**Table of band gap and lattice parameter a for crystals of space group P-31m**

I ran HSE06+D3 calculations in VASP for 6 crystals of space group P-31m. The table gives their band gap and lattice parameter a.

```
crystal  band gap (eV)   a (Å)
YSiTe3             1.5  7.2329
InSiTe3            1.0  7.0493
ScSiTe3            1.2  6.9920
ScSiSe3            2.0  6.4675
ScSiS3             2.0  6.1813
Zr2PtS6            2.1  6.1561
```

The largest lattice parameter a belongs to YSiTe3, with 7.2329 Å. The smallest belongs to Zr2PtS6, with 6.1561 Å. Crystals with a larger lattice parameter a mostly have a smaller band gap. It is a tendency, not a strict rule. Compare YSiTe3 with InSiTe3. YSiTe3 has the larger lattice parameter a of the two, 7.2329 Å against 7.0493 Å. Its band gap is still larger, 1.5 eV against 1.0 eV. The mean lattice parameter a is 7.0914 Å for the 3 crystals that contain tellurium. It is 6.2683 Å for all others.